Calculations with PBE in CP2K supply the ionisation energy, band gap and mean nearest-neighbour distance of the 9 films with (010) faces shown below.

```
crystal         crystal structure                     film  ionisation energy (eV)  band gap (eV)  mean nearest-neighbour distance (Å)
Ca2ClF3(010)                    –   7 Å, Cl at the surface                    8.03           5.72                                 2.34
SrCl2(010)                      –  13 Å, Cl at the surface                    7.71           5.00                                 2.87
Sr2ICl3(010)                    –   13 Å, I at the surface                    6.73           3.73                                 2.95
HfO2(010)                  Pca2_1                   15.2 Å                    7.11           3.73                                 2.05
TiO2(010)                    Pnma                    5.6 Å                    7.93           3.38                                 1.82
KYC4(010)                    C2/m                    9.7 Å                    5.37           2.43                                 1.75
SiGeO4(010)                  Cmmm                   15.3 Å                    7.83           1.92                                 1.82
Ge2TeS(010)                    Cm                   12.1 Å                    4.96           1.02                                 2.52
ScAlIn2N4(010)                  –   9 Å, Al at the surface                    4.71           0.70                                 2.18
```

Taken as a whole, the table shows a higher ionisation energy for crystals whose band gap is larger. Compare Sr2ICl3(010) and SiGeO4(010): the band gap is larger for Sr2ICl3(010) (3.73 eV against 1.92 eV), whereas the ionisation energy of Sr2ICl3(010) is lower (6.73 eV against 7.83 eV). This does not follow the tendency. Another departure concerns SrCl2(010) and TiO2(010). Although SrCl2(010) possesses the larger band gap of the two, 5.00 eV as opposed to 3.38 eV, its ionisation energy of 7.71 eV is lower than that of TiO2(010), which is 7.93 eV. The ionisation energy ranges from 4.71 eV for ScAlIn2N4(010) to 8.03 eV for Ca2ClF3(010).